**Computed density, density of states near the Fermi level, mean nearest-neighbour distance and maximum zone-centre phonon frequency without LO shift for a set of crystals that contain lithium**

Calculated values (optB86b-vdW, VASP) of the density, density of states near the Fermi level, mean nearest-neighbour distance and maximum zone-centre phonon frequency without LO shift for 13 crystals that contain lithium follow.

```
crystal,structure,density (g/cm³),DOS within 0.2 eV of the Fermi level (states/eV per atom),mean nearest-neighbour distance (Å),"max. phonon at Γ, no LO shift (cm⁻¹)"
LiAl,Fd-3m,1.8,0.17,2.75,363.27
Li2Sn,antifluorite,3.1,0.67,2.84,276.02
LiZn,CsCl type,4.2,0.32,2.66,339.25
LiIn,Fd-3m,5.0,0.23,2.97,274.86
LiAg,CsCl type,6.2,0.29,2.72,328.02
LiPb,Fd-3m,7.0,0.44,3.20,212.57
LiPd,CsCl type,7.2,0.35,2.57,384.16
LiMgHgPd,F-43m,8.3,0.35,2.80,340.55
Li2ZnIr,F-43m,8.5,0.32,2.59,427.01
Li2CdIr,F-43m,8.5,0.35,2.72,371.63
LiMgAuPd,F-43m,8.7,0.33,2.74,361.77
LiAu,CsCl type,11.4,0.24,2.68,339.80
LiPt,CsCl type,13.3,0.35,2.54,441.28
```

On the whole, as mean nearest-neighbour distance rises, maximum zone-centre phonon frequency without LO shift falls, with some departures. An exception: LiAl, with mean nearest-neighbour distance 2.75 Å, has a maximum zone-centre phonon frequency without LO shift of 363.27 cm⁻¹, while LiZn, with mean nearest-neighbour distance 2.66 Å, has 339.25 cm⁻¹. So LiAl has the larger mean nearest-neighbour distance, but its maximum zone-centre phonon frequency without LO shift is higher.